Calculated density, mean nearest-neighbour distance and density of states near the Fermi level of crystals that contain molybdenum

Density, mean nearest-neighbour distance and density of states near the Fermi level, calculated with rev-vdW-DF2 in Quantum ESPRESSO, for 12 crystals that contain molybdenum. Values are below. Mean atomic mass was taken from the chemical formula. No calculation involved.

| crystal | structure | density (g/cm³) | mean atomic mass (u) | mean nearest-neighbour distance (Å) | DOS within 0.2 eV of the Fermi level (states/eV per atom) |
|---|---|---|---|---|---|
| ReMoS4 | Cm | 6.43 | 68.4 | 2.3923 | 0.458 |
| ReMoS4 | R3m | 6.43 | 68.4 | 2.4059 | 0.672 |
| MoBiN3 | P4mm | 8.06 | 69.4 | 1.9816 | 0.130 |
| TaWMoN3 | R3 | 13.41 | 83.8 | 2.1928 | 0.494 |
| MoSnSe4 | P-6m2 | 6.37 | 88.4 | 2.6570 | 0.329 |
| NbMoTe2SeS | P3m1 | 6.73 | 92.5 | 2.6047 | 0.615 |
| WMoSe6 | Amm2 | 6.37 | 94.2 | 2.4003 | 0.480 |
| TaMoTeSe3 | P3m1 | 7.88 | 106.9 | 2.6030 | 0.580 |
| MoTe2 | CdI2 type | 7.56 | 117.0 | 2.7520 | 0.397 |
| PtMoTe2Se2 | P-6m2 | 8.46 | 117.4 | 2.6581 | 0.383 |
| PdMoTe4 | P-3m1 | 7.74 | 118.8 | 2.7353 | 0.641 |
| MoSnTe4 | P2/m | 6.96 | 120.8 | 2.7680 | 0.650 |

Crystals with a larger mean nearest-neighbour distance mostly have a higher mean atomic mass too. Not without exceptions. ReMoS4 (R3m) and TaWMoN3 go against this. Mean nearest-neighbour distance: 2.4059 Å for ReMoS4 (R3m), 2.1928 Å for TaWMoN3. Mean atomic mass: 68.4 u for ReMoS4 (R3m), 83.8 u for TaWMoN3. So ReMoS4 (R3m) has the larger mean nearest-neighbour distance but the lower mean atomic mass.